**Computed effective electron mass and volume per atom across crystals of space group I4/m that contain oxygen**

The table lists the effective electron mass and volume per atom of 10 crystals of space group I4/m that contain oxygen, calculated with r2SCAN in VASP. The calculations do not provide the mean atomic mass. It is obtained from the formula of each crystal.

```
crystal    mean atomic mass (u)  electron mass (mₑ)  volume per atom (Å³)
CuPb2TeO6                 70.15               1.624                  12.9
Sr2NiMoO6                 42.59               1.203                  12.2
La2ScAlO6                 44.58               0.674                  12.0
Sr2TaInO6                 56.70               0.623                  13.5
Sr2ZrSnO6                 48.12               0.531                  13.6
PbZrO3                    69.28               0.425                  17.3
HfPbO3                    86.74               0.407                  16.8
Sr2HfPbO6                 65.69               0.406                  14.1
Ba2ZrPbO6                 66.91               0.371                  15.3
Sr2SnPbO6                 59.71               0.289                  14.1
```

In most cases, the crystals with the larger effective electron mass have the smaller volume per atom. The tendency does not hold for PbZrO3 and Sr2SnPbO6. Although PbZrO3 has a larger effective electron mass, 0.425 mₑ compared with 0.289 mₑ, its volume per atom of 17.3 Å³ is larger than the 14.1 Å³ of Sr2SnPbO6. CuPb2TeO6 shows the largest effective electron mass, 1.624 mₑ. At the other end, Sr2SnPbO6 has the smallest effective electron mass, 0.289 mₑ.

Whether all of these crystals can be made is not settled by such calculations. Some of them exist only on paper.